Calculated values of volume per atom, band gap and density for crystals of three elements

Calculations with AM05 in VASP 6.6.1 were made for 10 crystals of three elements, and the volume per atom, band gap and density obtained from them are listed below.

```
crystal            volume per atom (Å³)  band gap (eV)  density (g/cm³)
BeSO4 (I-4)                        12.2           7.15              2.4
SiGeO4 (Pnc2)                       8.5           3.39              5.4
Ba2GeO4 (I4/mmm)                   14.7           2.53              6.6
Rb2PtC2 (P-3m1)                    26.4           1.07              4.9
ZrHf3S8 (P-42m)                    19.7           0.78              6.2
MgZnSe2 (R-3m)                     19.4           0.32              5.3
CrWN2 (Imm2)                        9.1           0.00             12.1
TaNb2C3 (P-3m1)                    11.1           0.00             10.1
MnGaCo2 (Heusler)                  11.1           0.00              9.0
LaIrSi3 (I4mm)                     17.7           0.00              7.8
```

The 3 crystals that contain oxygen had a mean band gap of 4.36 eV, the others one of 0.31 eV. As a tendency, the density decreased across the table as the band gap increased. One exception was Ba2GeO4: its band gap was larger than that of MgZnSe2 (2.53 eV against 0.32 eV), yet its density, 6.6 g/cm³, was higher than the 5.3 g/cm³ of MgZnSe2.